The table lists outward shift of the neighbours and maximum shift of a host atom for 10 point defects in crystals that contain oxygen. All values were calculated with rigid-ion Morse in LAMMPS 22 Jul 2025.

```
crystal    crystal structure                                             defect  mean outward shift of neighbours (Å)  max. shift of a host atom (Å)
Mg3ZnO4                 R-3m  Zn-on-Mg antisite (site 2 of 2), cell of 32 atoms                                 -0.01                           0.01
MgZnO2                  R-3m                Mg-on-Zn antisite, cell of 52 atoms                                  0.02                           0.02
Mg3Zn5O8                Imm2  Zn-on-Mg antisite (site 2 of 3), cell of 32 atoms                                 -0.02                           0.02
MgZn3O4                 Amm2  Mg-on-Zn antisite (site 1 of 2), cell of 32 atoms                                  0.02                           0.03
Mg3MnO4                 C2/m                Mg-on-Mn antisite, cell of 32 atoms                                 -0.03                           0.04
SiGeO4                P2_1/c                Si-on-Ge antisite, cell of 36 atoms                                 -0.04                           0.05
SiGe3O8                 Cmmm  Si-on-Ge antisite (site 1 of 2), cell of 24 atoms                                 -0.04                           0.05
SiGeSn2O8               Pmmm  Ge-on-Sn antisite (site 2 of 2), cell of 24 atoms                                 -0.10                           0.12
ZrTi3O8                 Cmmm  Zr-on-Ti antisite (site 1 of 2), cell of 48 atoms                                  0.10                           0.12
ScAlO3                   R3c                Sc-on-Al antisite, cell of 40 atoms                                  0.11                           0.16
```

No clear trend connects outward shift of the neighbours with maximum shift of a host atom for these crystals. The mean outward shift of the neighbours is -0.06 Å over the 3 crystals that contain germanium. Over the others it is 0.03 Å.